For 6 crystals of space group R32 that contain sulfur, the formation energy, lattice parameter a and band gap given here were calculated with PBEsol, using GPAW.

| crystal | formation energy (eV/atom) | a (Å) | band gap (eV) |
|---|---|---|---|
| Ni3S2 | -0.4672 | 5.6383 | 0.000 |
| Al3S2 | -0.1037 | 7.4603 | 0.000 |
| Mg3S2 | -0.6931 | 6.0850 | 0.000 |
| Zr2CdHgS6 | -1.0107 | 6.6028 | 0.794 |
| AlInS3 | -0.8286 | 6.3163 | 1.493 |
| YAlS3 | -1.5243 | 6.4638 | 1.672 |

- Of the crystals listed, 3 contain aluminium. Their band gap averages 1.055 eV, while the remaining crystals average 0.265 eV.
- For most pairs of crystals in the table, the one with the higher formation energy has the smaller band gap.
- The tendency does not hold for AlInS3 and Zr2CdHgS6. With a formation energy of -0.8286 eV/atom, AlInS3 exceeds Zr2CdHgS6 (-1.0107 eV/atom) in this respect, but its band gap of 1.493 eV is larger than that of Zr2CdHgS6, which is 0.794 eV.